**Computed bulk modulus and elastic constant C44 across crystals that contain carbon**

The table lists the bulk modulus and elastic constant C44 of 9 crystals that contain carbon, calculated with SevenNet-l3i5 in SevenNet.

```
crystal        structure  bulk modulus (GPa)  C44 (GPa)
TaNbVC3             P3m1              310.88      194.1
Ta3W3C2N              P3              245.62      100.1
Ta3Al3C5        P6_3/mmc              208.36       88.1
NbWC                 R3m              208.03       62.3
Zr3Mo3Si2C4        P-3m1              198.56      122.3
Hf3Ta3C2N             P3              195.49       78.9
HfWSiC               R3m              191.07       75.1
HfC          zinc blende              155.88       54.8
Si7C               P-43m              105.91       54.1
```

Of the crystals listed, TaNbVC3 has the highest elastic constant C44 (194.1 GPa) and Si7C the lowest elastic constant C44 (54.1 GPa). The elastic constant C44 and the bulk modulus generally rise together across the table. Zr3Mo3Si2C4 and Ta3Al3C5 run against this tendency: Zr3Mo3Si2C4 has the higher elastic constant C44 (122.3 GPa against 88.1 GPa), yet its bulk modulus is lower (198.56 GPa against 208.36 GPa). Averaged over the 4 crystals that contain tantalum, the elastic constant C44 is 115.3 GPa, against 73.7 GPa for the rest.